UPET 0.3.1 calculations with PET-OMat-S supplied the elastic constant C11, Young's modulus and mean nearest-neighbour distance of the 19 crystals that contain indium tabulated below. As with all calculations of this kind, the results do not show whether each crystal can be made, and some exist only on paper.

| crystal | C11 (GPa) | Young's modulus (GPa) | mean nearest-neighbour distance (Å) |
|---|---|---|---|
| AlIn4As3P2 (R3m) | 97.77 | 74.29 | 2.5727 |
| In2CdSnP4 (I-42m) | 84.58 | 79.19 | 2.5606 |
| Al2In3P4N (R3m) | 129.00 | 96.35 | 2.3653 |
| GaIn2B2P5 (R3m) | 116.91 | 102.65 | 2.1804 |
| ZrInFeAu (P4mm) | 132.34 | 88.18 | 2.8392 |
| InN (rock salt) | 232.45 | 225.89 | 2.3570 |
| In4Sb2AsP (R3m) | 72.19 | 52.01 | 2.7128 |
| InN (wurtzite) | 198.51 | 144.41 | 2.1844 |
| Al2In2AsN5 (R3m) | 202.83 | 132.18 | 1.9906 |
| NbInNi2 (P4/mmm) | 160.40 | 112.59 | 2.6677 |
| AlIn2SbAs4 (P3m1) | 65.54 | 30.88 | 2.6331 |
| AlGaIn2Sb4 (I-4) | 60.72 | 56.41 | 2.7441 |
| Ga2In3P5 (R3m) | 115.08 | 90.28 | 2.4689 |
| AlInCoCu (P4mm) | 153.57 | 126.01 | 2.5623 |
| AlInAg2Te4 (I-4) | 51.39 | 38.98 | 2.7235 |
| InCo6BiN2 (P4/mmm) | 252.10 | 169.83 | 2.1069 |
| In5AsP4 (R3m) | 101.97 | 76.04 | 2.5881 |
| InCd2CuS4 (I-42m) | 73.90 | 56.88 | 2.4173 |
| LiLa2ZnIn2 (P-6m2) | 78.23 | 41.72 | 3.0225 |

Crystals with a higher Young's modulus tend to have a smaller mean nearest-neighbour distance. NbInNi2 runs against this tendency: its Young's modulus of 112.59 GPa is higher than that of InCd2CuS4 (56.88 GPa), yet its mean nearest-neighbour distance, 2.6677 Å, is larger than the 2.4173 Å of InCd2CuS4. In the comparison of ZrInFeAu with AlIn2SbAs4, too, the tendency does not hold. With 88.18 GPa, ZrInFeAu has the higher Young's modulus of the two (AlIn2SbAs4: 30.88 GPa), yet its mean nearest-neighbour distance of 2.8392 Å is larger than the 2.6331 Å found for AlIn2SbAs4.